For this part of the report, 9 crystals of three elements were calculated with PBEsol in GPAW 26.7.0, and their formation energy and net spin moment per atom are given in the table. The mean atomic mass followed from the formula and was therefore not one of the calculated results.

| crystal | structure | formation energy (eV/atom) | net moment per atom (μB) | mean atomic mass (u) |
|---|---|---|---|---|
| Mn3In2Co3 | P-4m2 | 0.20 | 1.72 | 71.41 |
| FeCo2Pd2 | C2/m | 0.05 | 1.39 | 77.31 |
| MnRh2Ge | Heusler | -0.39 | 1.15 | 83.35 |
| MnAs2O4 | P4_2/mbc | -1.19 | 0.71 | 38.40 |
| Ca2Mn3O8 | C2/m | -2.22 | 0.69 | 28.69 |
| VSeO | Cmmm | -1.40 | 0.33 | 48.64 |
| VCo4Si | Pmc2_1 | -0.36 | 0.18 | 52.46 |
| VGeO4 | I4_1md | -2.03 | 0.17 | 31.26 |
| NaFeO2 | P4_12_12 | -1.47 | 0.00 | 27.71 |

I found that a higher formation energy usually went together with a higher mean atomic mass. Mn3In2Co3 and MnRh2Ge went against this. With 0.20 eV/atom, Mn3In2Co3 had a higher formation energy than MnRh2Ge, which had -0.39 eV/atom. Even so, the mean atomic mass of Mn3In2Co3, 71.41 u, was lower than that of MnRh2Ge, 83.35 u.

The mean formation energy was -1.66 eV/atom for the 5 crystals that contain oxygen and -0.12 eV/atom for the remaining ones. The highest formation energy in the table was found for Mn3In2Co3, at 0.20 eV/atom, while the lowest formation energy was that of Ca2Mn3O8, at -2.22 eV/atom.